## Crystals of three elements: density and volume per atom

For 10 crystals of three elements, the table gives the density and volume per atom as PBE calculations in VASP yield them. The calculations play no part in the mean atomic mass, which the formula already gives.

| crystal | structure | density (g/cm³) | mean atomic mass (u) | volume per atom (Å³) |
|---|---|---|---|---|
| Si3Ge3N8 | C2 | 4.6 | 30 | 10.6 |
| Al4CuRh | I422 | 5.0 | 46 | 15.3 |
| Al6NiAg3 | P-3m1 | 5.3 | 54 | 17.0 |
| V4CN3 | Cmmm | 6.1 | 32 | 8.8 |
| Mn3CoTe4 | C2/m | 7.1 | 92 | 21.5 |
| Ru3WO8 | Cmmm | 7.8 | 51 | 10.9 |
| Cu6PdSn | P4/mmm | 9.2 | 76 | 13.7 |
| TiAgPd2 | Pmmn | 9.7 | 92 | 15.8 |
| NiAgMo2 | Pmm2 | 10.0 | 90 | 14.9 |
| TiWC | R3m | 10.6 | 81 | 12.8 |

Mn3CoTe4 has the largest volume per atom in the table, 21.5 Å³, and V4CN3 the smallest, 8.8 Å³. A larger volume per atom usually goes with a higher mean atomic mass, although the trend is not strict. One exception involves Al4CuRh and TiWC. Although Al4CuRh has the larger volume per atom, with 15.3 Å³ against 12.8 Å³, its mean atomic mass of 46 u is lower than that of TiWC, 81 u.

The densities from PBE usually come out slightly too low, because the volumes it gives are slightly larger than measured.